# Crystals that contain nickel compared by formation energies

Take 8 crystals that contain nickel. Their formation energies were worked out with PBE in Quantum ESPRESSO, and that is what the table shows. The mean atomic mass column is different from the others, since it comes straight from the formula rather than from any calculation.

| crystal | structure | formation energy (eV/atom) | mean atomic mass (u) |
|---|---|---|---|
| FeCo3Ni3Ru | P-4m2 | 0.05 | 63.72 |
| In3Ni8Bi | P-6m2 | 0.03 | 85.25 |
| CdNiPCl | I-4m2 | -0.03 | 59.38 |
| Al3NiAg | R3m | -0.05 | 49.50 |
| AlNi2Ge | P4/mmm | -0.37 | 54.25 |
| CoNi4Si10 | C2/m | -0.38 | 38.30 |
| Al5Ni2 | P6_3/mmc | -0.41 | 36.04 |
| TiAlNi6 | P4/mmm | -0.47 | 53.38 |

If you run down the column, FeCo3Ni3Ru has the highest formation energy at 0.05 eV/atom, and TiAlNi6 has the lowest at -0.47 eV/atom. The mean atomic mass and the formation energy go the same way on the whole, in that the higher the one, the higher the other, as a rule rather than without fail. The tendency does not hold for every pair. TiAlNi6 has the higher mean atomic mass (53.38 u against 38.30 u for CoNi4Si10), yet its formation energy of -0.47 eV/atom is lower than that of CoNi4Si10, at -0.38 eV/atom. Of the crystals here, 4 contain aluminium. Their mean formation energy is -0.33 eV/atom, against -0.08 eV/atom for the others.